Computed maximum shift of a host atom, outward shift of the neighbours and defect formation energy of point defects in crystals that contain indium

Calculations with SevenNet-l3i5, run in SevenNet, gave the maximum shift of a host atom, outward shift of the neighbours and defect formation energy of 15 point defects in crystals that contain indium, which are listed in the table.

| crystal | crystal structure | defect | max. shift of a host atom (Å) | mean outward shift of neighbours (Å) | defect formation energy (eV) |
|---|---|---|---|---|---|
| Ga2InAu2 | P6_3/mmc | Au-on-In antisite, cell of 30 atoms | 0.03 | -0.015 | 0.6 |
| Ga4InAs5 | R3m | As vacancy (site 2 of 5), cell of 29 atoms | 0.05 | 0.029 | 2.6 |
| InAg3 | P-3m1 | Ag vacancy (next to 12 Ag), cell of 35 atoms | 0.06 | -0.029 | 0.7 |
| In8As7P | R3 | P-on-As antisite (site 2 of 3), cell of 32 atoms | 0.10 | -0.075 | 0.1 |
| Ga3InSb2As2 | Amm2 | Sb-on-As antisite, cell of 32 atoms | 0.15 | 0.120 | 0.4 |
| In3AsP2 | P3m1 | As vacancy, cell of 23 atoms | 0.16 | -0.153 | 2.2 |
| In2AsP | P-4m2 | As-on-In antisite, cell of 32 atoms | 0.17 | -0.122 | 1.3 |
| GdInN2 | R-3m | In vacancy, cell of 27 atoms | 0.20 | 0.193 | 2.9 |
| Al3InO6 | R3 | Al-on-In antisite, cell of 40 atoms | 0.22 | -0.165 | -3.5 |
| Al4InP5 | R3m | Al vacancy (site 2 of 4), cell of 29 atoms | 0.23 | -0.164 | 4.1 |
| AlIn2P2N | P3m1 | N-on-P antisite (next to 1 Al and 3 In), cell of 24 atoms | 0.38 | -0.275 | 0.3 |
| AlInAsP | Cc | As vacancy, cell of 31 atoms | 0.72 | -0.167 | 2.8 |
| In2SiGeO7 | Cm | O vacancy (site 2 of 5), cell of 32 atoms | 0.74 | -0.177 | 3.4 |
| AlInCdS4 | – | S vacancy (next to 3 Cd and 1 In), sheet, cell of 27 atoms | 0.95 | -0.199 | 0.9 |
| Al4InSb5 | R3m | Sb vacancy (site 3 of 5), cell of 29 atoms | 2.75 | -0.642 | 1.8 |

Of the crystals in the table, the Sb vacancy in Al4InSb5 had the largest maximum shift of a host atom, at 2.75 Å, and the Au-on-In antisite in Ga2InAu2 the smallest maximum shift of a host atom, at 0.03 Å. Across the table, the outward shift of the neighbours was generally smaller for crystals whose maximum shift of a host atom was larger. Against this tendency, the In vacancy in GdInN2 had a larger maximum shift of a host atom than the Ag vacancy in InAg3 (0.20 Å against 0.06 Å) but an outward shift of the neighbours that was larger (0.193 Å against -0.029 Å). Among the crystals in the table, 6 contain aluminium. Their mean maximum shift of a host atom came to 0.88 Å, while the remaining crystals averaged 0.18 Å. The defects were neutral, and their energies referred to atoms exchanged with the pure elements.